### Lattice parameter a and density across crystals with the rock-salt structure

We calculate the lattice parameter a and density of 6 crystals with the rock-salt structure with LDA+U, using VASP 6.6.1, and collect the results in the table below. The mean atomic mass is fixed by the formula and needs no calculation.

```
crystal  a (Å)  density (g/cm³)  mean atomic mass (u)
GdBi     6.248             9.97                 183.1
MgO      4.161             3.71                  20.2
GdAs     5.769             8.03                 116.1
GdP      5.629             7.01                  94.1
CdO      4.656             8.45                  64.2
GdSb     6.127             8.06                 139.5
```

The ranking by mean atomic mass and the ranking by lattice parameter a coincide throughout the table. In the series GdP 5.629 Å, GdAs 5.769 Å, GdSb 6.127 Å, GdBi 6.248 Å, where only one element moves down its group, the lattice parameter a rises at every step.